**Crystals of the ReO3 type: minimum direct gap, electronic permittivity, minimum optical phonon frequency and mean nearest-neighbour distance**

Below you'll find 7 crystals of the ReO3 type with their minimum direct gap, electronic permittivity, minimum optical phonon frequency and mean nearest-neighbour distance. These are calculated values. The method was PBE, run in VASP.

```json
[
  {"crystal": "AlF3", "minimum direct gap (eV)": 8.24, "electronic relative permittivity": 1.901, "min. optical phonon at Γ (cm⁻¹)": 212.7, "mean nearest-neighbour distance (Å)": 1.8199},
  {"crystal": "LuF3", "minimum direct gap (eV)": 7.62, "electronic relative permittivity": 1.959, "min. optical phonon at Γ (cm⁻¹)": 110.4, "mean nearest-neighbour distance (Å)": 2.1246},
  {"crystal": "YF3", "minimum direct gap (eV)": 7.60, "electronic relative permittivity": 1.958, "min. optical phonon at Γ (cm⁻¹)": 96.5, "mean nearest-neighbour distance (Å)": 2.1879},
  {"crystal": "LaF3", "minimum direct gap (eV)": 6.92, "electronic relative permittivity": 1.984, "min. optical phonon at Γ (cm⁻¹)": 74.8, "mean nearest-neighbour distance (Å)": 2.3422},
  {"crystal": "ScF3", "minimum direct gap (eV)": 6.60, "electronic relative permittivity": 2.230, "min. optical phonon at Γ (cm⁻¹)": 130.6, "mean nearest-neighbour distance (Å)": 2.0349},
  {"crystal": "InF3", "minimum direct gap (eV)": 4.06, "electronic relative permittivity": 2.120, "min. optical phonon at Γ (cm⁻¹)": 103.1, "mean nearest-neighbour distance (Å)": 2.0965},
  {"crystal": "AlCl3", "minimum direct gap (eV)": 1.40, "electronic relative permittivity": 3.505, "min. optical phonon at Γ (cm⁻¹)": -48.4, "mean nearest-neighbour distance (Å)": 2.3435}
]
```

Mean nearest-neighbour distance and minimum optical phonon frequency mostly move in opposite directions. Where the mean nearest-neighbour distance is larger, the minimum optical phonon frequency is usually lower. Against this, LuF3 has a larger mean nearest-neighbour distance than InF3 (2.1246 Å against 2.0965 Å). Its minimum optical phonon frequency, 110.4 cm⁻¹, is higher than that of InF3, 103.1 cm⁻¹. The largest mean nearest-neighbour distance belongs to AlCl3, with 2.3435 Å. The smallest belongs to AlF3, with 1.8199 Å. A phonon frequency below zero in the table is really an imaginary frequency. That means the structure would not stay in this form.